**Bulk modulus, transverse speed of sound and Young's modulus for crystals of space group P4mm**

The table lists the bulk modulus, transverse speed of sound and Young's modulus of 16 crystals of space group P4mm. All values were calculated with PET-MAD-S 1.6 in UPET.

<table>
<tr><th>crystal</th><th>bulk modulus (GPa)</th><th>transverse speed of sound (km/s)</th><th>Young's modulus (GPa)</th></tr>
<tr><td>K2Na2PBr</td><td>16.46</td><td>2.02</td><td>22.0</td></tr>
<tr><td>Cs2Mg2SbP</td><td>20.66</td><td>2.02</td><td>38.6</td></tr>
<tr><td>Na2Mg2SbP</td><td>24.76</td><td>2.19</td><td>34.5</td></tr>
<tr><td>Rb2Mg2SbP</td><td>25.04</td><td>2.30</td><td>43.8</td></tr>
<tr><td>K2Mg2SbP</td><td>27.70</td><td>2.71</td><td>48.6</td></tr>
<tr><td>Ca4AlBi</td><td>29.29</td><td>2.25</td><td>42.1</td></tr>
<tr><td>Na2Ag2TeSe</td><td>34.74</td><td>1.64</td><td>38.5</td></tr>
<tr><td>Pb2BrClF2</td><td>44.78</td><td>1.60</td><td>49.1</td></tr>
<tr><td>BaSrCu2S2F2</td><td>67.86</td><td>2.42</td><td>80.5</td></tr>
<tr><td>Ba2Zr2N3F3</td><td>86.31</td><td>2.95</td><td>121.7</td></tr>
<tr><td>Ba2VSbN4</td><td>103.93</td><td>2.78</td><td>125.0</td></tr>
<tr><td>TiTaAlRh</td><td>161.87</td><td>2.49</td><td>158.3</td></tr>
<tr><td>Zr2Nb2CN</td><td>163.55</td><td>3.42</td><td>214.3</td></tr>
<tr><td>TiAlRhRu</td><td>182.97</td><td>3.53</td><td>259.7</td></tr>
<tr><td>TiAlIrRu</td><td>198.80</td><td>3.23</td><td>285.8</td></tr>
<tr><td>NbAlPtRu</td><td>199.82</td><td>2.39</td><td>177.0</td></tr>
</table>

A higher transverse speed of sound usually goes with a higher Young's modulus in this table. The trend fails for Na2Mg2SbP against Pb2BrClF2. Transverse speed of sound: 2.19 km/s and 1.60 km/s. Young's modulus: 34.5 GPa and 49.1 GPa. The Young's modulus of Na2Mg2SbP is lower despite the higher transverse speed of sound.

Only one element is swapped, moving down its group. The transverse speed of sound shows no steady trend: Na2Mg2SbP 2.19 km/s, K2Mg2SbP 2.71 km/s, Rb2Mg2SbP 2.30 km/s, Cs2Mg2SbP 2.02 km/s. Of all entries, TiAlRhRu shows the highest transverse speed of sound, 3.53 km/s. At the other end is Pb2BrClF2, with 1.60 km/s. The 3 crystals that contain titanium have a mean transverse speed of sound of 3.08 km/s. The rest average 2.36 km/s.

Not every crystal here is known to be makeable. Some exist only on paper. These calculations do not settle that question.